Take 8 crystals of space group Amm2. Their formation energy and band gap were worked out with PBEsol in GPAW, and that is what the table shows. The mean atomic mass isn't a result of the calculations. It follows directly from the formula.

| crystal | formation energy (eV/atom) | band gap (eV) | mean atomic mass (u) |
|---|---|---|---|
| TaBiSb2O10 | -1.41 | 0.9 | 57 |
| In3BAs4 | 0.07 | 0.0 | 82 |
| Si3PbC4 | 0.33 | 0.6 | 42 |
| TiVSi4 | -0.51 | 0.0 | 35 |
| Cs2BaSnBr5Cl | -1.75 | 1.9 | 96 |
| Ag7Au2Sn3 | 0.04 | 0.0 | 125 |
| HfGe3O8 | -1.98 | 1.8 | 44 |
| Sr2ScNbO6 | -3.16 | 1.6 | 41 |

Of the crystals here, 3 contain oxygen. Their mean band gap is 1.4 eV, against 0.5 eV for the others. Looking across the table, a larger band gap tends to come with a lower formation energy. Compare Si3PbC4 with TiVSi4. The band gap is larger for Si3PbC4 (0.6 eV against 0.0 eV), but the formation energy of Si3PbC4 is higher (0.33 eV/atom against -0.51 eV/atom).